### Calculated mean nearest-neighbour distance and surface energy of films with (10-10) faces

Each row is one of 14 films with (10-10) faces. The columns give the mean nearest-neighbour distance and surface energy. These were calculated in UPET 0.3.1 with PET-MAD-S 1.6.

```json
[
  {"crystal": "InTl(10-10)", "crystal structure": "R-3m", "film": "7.0 Å", "mean nearest-neighbour distance (Å)": 3.300, "surface energy (J/m²)": 0.3},
  {"crystal": "Sc2In(10-10)", "crystal structure": "P6_3/mmc", "film": "17.3 Å", "mean nearest-neighbour distance (Å)": 2.969, "surface energy (J/m²)": 1.4},
  {"crystal": "K2HgAs(10-10)", "crystal structure": "P6_3/mmc", "film": "4.5 Å", "mean nearest-neighbour distance (Å)": 2.943, "surface energy (J/m²)": 0.2},
  {"crystal": "CdTe(10-10)", "crystal structure": "wurtzite", "film": "12.1 Å", "mean nearest-neighbour distance (Å)": 2.787, "surface energy (J/m²)": 0.2},
  {"crystal": "AgPt(10-10)", "crystal structure": "R-3m", "film": "6.5 Å", "mean nearest-neighbour distance (Å)": 2.725, "surface energy (J/m²)": 1.5},
  {"crystal": "InAs(10-10)", "crystal structure": "wurtzite", "film": "14.9 Å", "mean nearest-neighbour distance (Å)": 2.617, "surface energy (J/m²)": 0.5},
  {"crystal": "AlGa3In2As6(10-10)", "crystal structure": "P31m", "film": "12.3 Å", "mean nearest-neighbour distance (Å)": 2.471, "surface energy (J/m²)": 0.5},
  {"crystal": "AlCu(10-10)", "crystal structure": "R-3m", "film": "4.8 Å", "mean nearest-neighbour distance (Å)": 2.459, "surface energy (J/m²)": 1.2},
  {"crystal": "MoP(10-10)", "crystal structure": "NiAs type", "film": "11.0 Å", "mean nearest-neighbour distance (Å)": 2.400, "surface energy (J/m²)": 1.6},
  {"crystal": "ZrTaB2(10-10)", "crystal structure": "R-3m", "film": "5.8 Å", "mean nearest-neighbour distance (Å)": 2.114, "surface energy (J/m²)": 2.6},
  {"crystal": "BP(10-10)", "crystal structure": "wurtzite", "film": "16.5 Å", "mean nearest-neighbour distance (Å)": 1.933, "surface energy (J/m²)": 1.7},
  {"crystal": "AlN(10-10)", "crystal structure": "wurtzite", "film": "13.5 Å", "mean nearest-neighbour distance (Å)": 1.845, "surface energy (J/m²)": 2.4},
  {"crystal": "RbC8(10-10)", "crystal structure": "P6/mmm", "film": "12.9 Å", "mean nearest-neighbour distance (Å)": 1.615, "surface energy (J/m²)": 2.6},
  {"crystal": "CdCN2(10-10)", "crystal structure": "R-3m", "film": "6.1 Å", "mean nearest-neighbour distance (Å)": 1.451, "surface energy (J/m²)": 0.7}
]
```

The largest value of the mean nearest-neighbour distance is 3.300 Å, for InTl(10-10). The smallest is 1.451 Å, for CdCN2(10-10). Crystals with a higher surface energy mostly have a smaller mean nearest-neighbour distance. One exception is MoP(10-10). It has a higher surface energy than CdCN2(10-10) (1.6 J/m² against 0.7 J/m²), but a larger mean nearest-neighbour distance (2.400 Å against 1.451 Å).